Table of band gaps for crystals that contain potassium

The following 6 crystals that contain potassium were calculated with PBE. The program was SIESTA 5.4.2. The table shows their band gaps. Before these calculations, all structures were relaxed with r2SCAN. The column for mean atomic mass is taken from the formula alone, not from the calculations.

<table>
<tr><th>crystal</th><th>mean atomic mass (u)</th><th>band gap (eV)</th></tr>
<tr><td>K5NaSe3 (P-62m)</td><td>50.60</td><td>1.2</td></tr>
<tr><td>KScHf2O6 (Amm2)</td><td>53.70</td><td>3.4</td></tr>
<tr><td>K6ZnSe4 (P6_3mc)</td><td>55.99</td><td>1.8</td></tr>
<tr><td>K3TaBi2O9 (P4/mmm)</td><td>57.35</td><td>0.0</td></tr>
<tr><td>KMnBi (P4/nmm)</td><td>101.01</td><td>0.7</td></tr>
<tr><td>K2AuBi (F-43m)</td><td>121.04</td><td>0.0</td></tr>
</table>

On average, the band gap is 0.2 eV for the 3 crystals that contain bismuth, and 2.1 eV for the rest. Crystals with a larger band gap tend to have a lower mean atomic mass. The rule is not strict. Compare KScHf2O6 and K5NaSe3. The band gap of KScHf2O6 is larger, at 3.4 eV against 1.2 eV. Yet its mean atomic mass is higher: 53.70 u against 50.60 u.